Values of minimum direct gap and ionisation energy for films that contain carbon

Each row of the table is one of 7 films that contain carbon. The columns hold minimum direct gap and ionisation energy, and these were computed in SIESTA 5.4.2 with PBEsol. The crystal structures were relaxed beforehand with r2SCAN, a different method from the one used for these values.

| crystal | crystal structure | film | minimum direct gap (eV) | ionisation energy (eV) |
|---|---|---|---|---|
| SiC(110) | zinc blende | 15.4 Å, H-capped | 1.58 | 5.04 |
| Si3C(11-20) | P3m1 | 8.4 Å | 0.47 | 4.64 |
| SnC(110) | zinc blende | 8.9 Å, H-capped | 1.92 | 4.47 |
| CO2(100) | P4_12_12 | 8.1 Å | 4.73 | 8.32 |
| BaMgC2O6(11-20) | R-3m | 5.0 Å | 4.14 | 6.10 |
| LaBC(100) | I4mm | 8.0 Å | 0.65 | 1.80 |
| Al2CO(11-20) | P-6m2 | 8.6 Å | 2.52 | 5.10 |

Of all the crystals here, CO2(100) has the highest ionisation energy, with 8.32 eV. The lowest ionisation energy is found for LaBC(100), with 1.80 eV. Most crystals with a larger minimum direct gap also have a higher ionisation energy. This is a tendency, not a strict rule. SnC(110) and SiC(110) go against this tendency. SnC(110) has the larger minimum direct gap of the two (1.92 eV and 1.58 eV), but its ionisation energy of 4.47 eV is lower than that of SiC(110), which is 5.04 eV. Averaged over the 3 crystals that contain oxygen, the ionisation energy is 6.51 eV. Averaged over all other crystals, it is 3.99 eV.